We calculated the mean nearest-neighbour distance, electron affinity and minimum direct gap of 10 films that contain magnesium with PBEsol, using VASP, and collected the results in the table below.

```json
[
  {"crystal": "MgSiN2(010)", "crystal structure": "Pna2_1", "film": "12.9 Å", "mean nearest-neighbour distance (Å)": 1.801, "electron affinity (eV)": 2.5, "minimum direct gap (eV)": 3.24},
  {"crystal": "Mg2Si(111)", "crystal structure": "antifluorite", "film": "14.6 Å", "mean nearest-neighbour distance (Å)": 2.710, "electron affinity (eV)": 3.0, "minimum direct gap (eV)": 1.16},
  {"crystal": "Mg3ZnS4(11-20)", "crystal structure": "R-3m", "film": "3.6 Å", "mean nearest-neighbour distance (Å)": 2.391, "electron affinity (eV)": 3.2, "minimum direct gap (eV)": 3.15},
  {"crystal": "KMgBi(100)", "crystal structure": "P4/nmm", "film": "7.3 Å", "mean nearest-neighbour distance (Å)": 3.114, "electron affinity (eV)": 3.3, "minimum direct gap (eV)": 0.38},
  {"crystal": "MgSiO3(100)", "crystal structure": "C2/m", "film": "18.5 Å", "mean nearest-neighbour distance (Å)": 1.709, "electron affinity (eV)": 3.3, "minimum direct gap (eV)": 4.59},
  {"crystal": "MgZn2SeS2(11-20)", "crystal structure": "P3m1", "film": "7.8 Å", "mean nearest-neighbour distance (Å)": 2.315, "electron affinity (eV)": 3.6, "minimum direct gap (eV)": 2.48},
  {"crystal": "MgTiO3(001)", "crystal structure": "C2/m", "film": "19.1 Å", "mean nearest-neighbour distance (Å)": 1.899, "electron affinity (eV)": 3.6, "minimum direct gap (eV)": 2.87},
  {"crystal": "MgZnTe2(11-20)", "crystal structure": "R3m", "film": "6.6 Å", "mean nearest-neighbour distance (Å)": 2.635, "electron affinity (eV)": 3.6, "minimum direct gap (eV)": 2.00},
  {"crystal": "Mg3ZnCd2Te6(010)", "crystal structure": "Cm", "film": "13.6 Å", "mean nearest-neighbour distance (Å)": 2.709, "electron affinity (eV)": 3.8, "minimum direct gap (eV)": 1.77},
  {"crystal": "MgZn5O6(100)", "crystal structure": "C2", "film": "14.5 Å", "mean nearest-neighbour distance (Å)": 1.940, "electron affinity (eV)": 4.9, "minimum direct gap (eV)": 1.26}
]
```

- For the mean nearest-neighbour distance, the range runs from 1.709 Å for MgSiO3(100) up to 3.114 Å for KMgBi(100).
- There is a tendency for a larger mean nearest-neighbour distance to come with a smaller minimum direct gap, with some exceptions.
- For Mg3ZnS4(11-20) against MgZn5O6(100) it works the other way: the larger mean nearest-neighbour distance belongs to Mg3ZnS4(11-20) (2.391 Å against 1.940 Å), but the minimum direct gap of Mg3ZnS4(11-20) is larger (3.15 eV against 1.26 eV).